**Formation energy and net spin moment per atom of crystals of four elements**

The table lists the formation energy and net spin moment per atom of 10 crystals of four elements. All values were calculated with PBEsol in Quantum ESPRESSO 7.5.

```
crystal     structure  formation energy (eV/atom)  net moment per atom (μB)
FeCoNiPt         Pmmm                       -0.14                     1.399
Mn2PdSe2S        P3m1                       -0.31                     1.331
ZnFeCo2Ni4       Pmm2                       -0.05                     0.985
CoNiPdPt         Pmmm                       -0.01                     0.891
Sr2CrAuO4      P4/mmm                       -1.80                     0.489
TiV2WO8            Pm                       -2.51                     0.264
Ba2NiB6O12        R-3                       -2.48                     0.095
Ga4CdCuO8       F-43m                       -1.59                     0.071
CaTiFe2O6          R3                       -2.24                     0.000
Li2NiSiO4        Fmm2                       -2.03                     0.000
```

CoNiPdPt has the highest formation energy, with -0.01 eV/atom. TiV2WO8 has the lowest, with -2.51 eV/atom. Crystals with a higher formation energy mostly have a larger net spin moment per atom as well. Not every pair follows the trend. For Li2NiSiO4, the formation energy is -2.03 eV/atom and the net spin moment per atom is 0.000 μB. For TiV2WO8, they are -2.51 eV/atom and 0.264 μB. So Li2NiSiO4 has the higher formation energy but the smaller net spin moment per atom. CoNiPdPt and FeCoNiPt are another exception. CoNiPdPt has the higher formation energy, with -0.01 eV/atom against -0.14 eV/atom. Yet its net spin moment per atom of 0.891 μB is smaller than that of FeCoNiPt, which is 1.399 μB. Group the crystals by whether they contain oxygen. There are 6 that do, with a mean formation energy of -2.11 eV/atom. The others have a mean formation energy of -0.13 eV/atom.